# Calculated maximum atomic spin moment and density of states near the Fermi level of point defects in crystals that contain cobalt

Here we compare 19 point defects in crystals that contain cobalt. For each one the table gives the maximum atomic spin moment and density of states near the Fermi level. The values come from PBE calculations in Quantum ESPRESSO.

| crystal | crystal structure | defect | max. spin moment of an atom (μB) | DOS within 0.4 eV of the Fermi level (states/eV per atom) |
|---|---|---|---|---|
| TaNbCo4 | P-3m1 | 16.7% Zr | 0.95 | 1.456 |
| NbCo2 | cubic Laves | Nb-on-Co antisite, cell of 24 atoms | 0.00 | 1.442 |
| TaCo2 | cubic Laves | Cu-doped, cell of 24 atoms | 0.33 | 1.398 |
| Mn2Co3Ni3 | P-4m2 | 16.7% Cu | 3.02 | 1.262 |
| CoIr | P4/nmm | 25% Mn | 2.92 | 1.211 |
| Co | fcc | Nb-doped, cell of 27 atoms | 1.84 | 1.132 |
| Fe3Co2Ni | P-3m1 | Li-doped, cell of 36 atoms | 2.80 | 0.916 |
| Fe2Co3Ni3 | P-4m2 | 8.33% Pd | 2.85 | 0.860 |
| Co2PBr | P-6m2 | 25% Fe | 2.08 | 0.857 |
| TaCo6W | P-6m2 | 16.7% Ni | 0.48 | 0.834 |
| Fe7Co | Im-3m | Fe vacancy (next to 2 Co and 6 Fe), cell of 31 atoms | 2.62 | 0.816 |
| VCo2Sn | Heusler | Mn-doped, cell of 32 atoms | 3.47 | 0.812 |
| CoO | R-3m | F interstitial, cell of 29 atoms | 2.27 | 0.771 |
| Fe3CoB4 | Pm | 25% P | 0.76 | 0.714 |
| CaCo2As2 | I4/mmm | 25% Ge | 0.56 | 0.681 |
| MnCoSb | half-Heusler | Ag-doped, cell of 24 atoms | 3.36 | 0.596 |
| Al2CoRu | Heusler | Mo-doped, cell of 32 atoms | 0.94 | 0.505 |
| Al4CoRhRu2 | P4/mmm | 12.5% Mo | 1.07 | 0.481 |
| Al2CoCu | P4/mmm | Cu-on-Al antisite, cell of 32 atoms | 0.50 | 0.433 |

In this table the density of states near the Fermi level and the maximum atomic spin moment show no clear relation. Group the crystals. Those that contain aluminium (3 of them) average 0.473 states/eV per atom in density of states near the Fermi level. The remaining ones average 0.985 states/eV per atom.